For this report, 10 crystals that contain tin were studied. Their mean nearest-neighbour distance and density, as calculated with PET-MAD-S 1.6 in UPET 0.3.1, are shown in the table. Unlike the other columns, the mean atomic mass was not calculated in the runs but simply worked out from the formula.

| crystal | structure | mean nearest-neighbour distance (Å) | density (g/cm³) | mean atomic mass (u) |
|---|---|---|---|---|
| SnAs2S4 | Pnma | 2.3770 | 3.94 | 56.68 |
| Sc2SnO5 | Cmcm | 2.0318 | 4.48 | 36.08 |
| Sn2Sb2Te3S2 | Cm | 2.7565 | 5.36 | 103.10 |
| Cd4Ge3SnAs8 | C2 | 2.5068 | 5.52 | 86.60 |
| Sn2SeS | P4/mmm | 2.9664 | 5.54 | 87.11 |
| Zn4Cd2SnPbTe8 | Pm | 2.7186 | 5.80 | 114.57 |
| Zn2SiSnN4 | I-4 | 1.8689 | 5.88 | 41.70 |
| SnTe | R3m | 3.1348 | 6.25 | 123.16 |
| In2Sn | C2/m | 3.3027 | 7.30 | 116.12 |
| Cu2AuPdSn4 | P2/m | 2.6724 | 9.31 | 113.17 |

Among these crystals, the mean nearest-neighbour distance is largest for In2Sn (3.3027 Å) and smallest for Zn2SiSnN4 (1.8689 Å). On the whole, the mean atomic mass tends to be higher where the mean nearest-neighbour distance is larger. Sn2SeS and Zn4Cd2SnPbTe8 go against this tendency. Sn2SeS has the larger mean nearest-neighbour distance of the two (2.9664 Å against 2.7186 Å), but its mean atomic mass (87.11 u) is lower than that of Zn4Cd2SnPbTe8 (114.57 u).